# Calculated formation energy, density and volume per atom for crystals that contain silicon

Calculations with MACE-MPA-0 in MACE gave the formation energy, density and volume per atom listed here. The table holds 15 crystals that contain silicon. The mean atomic mass does not depend on the method. It follows from the formula.

| crystal | structure | mean atomic mass (u) | formation energy (eV/atom) | density (g/cm³) | volume per atom (Å³) |
|---|---|---|---|---|---|
| CoPt4Ru2Si2Ge2 | P3m1 | 113 | −0.245 | 12.3 | 15.3 |
| NiPt3Si2Ge2 | Pm | 106 | −0.534 | 11.5 | 15.2 |
| WSiGe | Pmmn | 95 | −0.148 | 11.0 | 14.4 |
| ZrTa3Si4 | Pmm2 | 93 | −0.303 | 9.5 | 16.3 |
| Ni4SiGe | C2/m | 56 | −0.388 | 8.1 | 11.4 |
| ZrHfCo3NiSi4 | P2 | 62 | −0.785 | 7.6 | 13.6 |
| Zr2HfSiO8 | Amm2 | 43 | −3.172 | 6.4 | 11.2 |
| Co2PtRuSi8 | Pmmm | 53 | −0.429 | 6.2 | 14.2 |
| Ti2SiGe3 | C222_1 | 57 | −0.447 | 6.1 | 15.5 |
| CoSi | P6/mmm | 44 | −0.414 | 5.7 | 12.6 |
| Zr6SiGeO16 | C2 | 38 | −3.225 | 5.5 | 11.3 |
| Li2La2Si3O10 | I4/mmm | 32 | −2.869 | 4.9 | 10.7 |
| SiGe2C | R3m | 46 | 0.344 | 4.8 | 16.0 |
| SiSn3 | Fmm2 | 96 | 0.177 | 4.8 | 33.1 |
| Si2GeSn3O12 | P2 | 38 | −2.032 | 4.2 | 15.0 |

The volume per atom ranges from 10.7 Å³ for Li2La2Si3O10 to 33.1 Å³ for SiSn3. As a rule, a higher formation energy comes with a larger volume per atom. The rule is not strict. Compare Ni4SiGe with Si2GeSn3O12. Ni4SiGe has the higher formation energy: −0.388 eV/atom against −2.032 eV/atom. Its volume per atom is smaller, though: 11.4 Å³ against 15.0 Å³.